### Density and mean nearest-neighbour distance of crystals that contain niobium

I calculated density and mean nearest-neighbour distance for 14 crystals that contain niobium with PBEsol, using the unnamed code. The results are collected in the table below.

```
crystal               density (g/cm³)  mean nearest-neighbour distance (Å)
LuScNb2O8 (I-4m2)                5.53                                1.891
LiNbO3 (R3c)                     4.67                                1.916
CsLiTaNbO6 (R3m)                 6.32                                1.997
Li2NbSbO6 (P4/m)                 4.81                                2.045
NbV4N5 (R-3m)                    6.87                                2.055
NbC (P6_3mc)                     6.32                                2.068
Ba5Ta2Nb2O15 (P-3m1)             7.24                                2.088
ZrNb2Ru2N5 (Imm2)                8.85                                2.137
Ta2Nb3N5 (C2/m)                 11.20                                2.149
Ti2TaNbC4 (P4/mmm)               8.27                                2.175
Nb4CN3 (Pm-3m)                   8.31                                2.199
Ta3Nb2N5 (P-6m2)                12.46                                2.213
Li2TaNbP2F2 (P-6m2)              6.07                                2.244
NbRe (Cmme)                     14.54                                2.694
```

Crystals with a larger mean nearest-neighbour distance mostly have a higher density as well. This does not hold for Li2TaNbP2F2 and ZrNb2Ru2N5. Although Li2TaNbP2F2 has the larger mean nearest-neighbour distance (2.244 Å against 2.137 Å), its density of 6.07 g/cm³ is lower than that of ZrNb2Ru2N5, 8.85 g/cm³. I obtain almost equal mean nearest-neighbour distances for Ta3Nb2N5 and Li2TaNbP2F2, 2.213 Å and 2.244 Å, yet a density of 12.46 g/cm³ for Ta3Nb2N5 and 6.07 g/cm³ for Li2TaNbP2F2. I find the highest density for NbRe (14.54 g/cm³) and the lowest for LiNbO3 (4.67 g/cm³).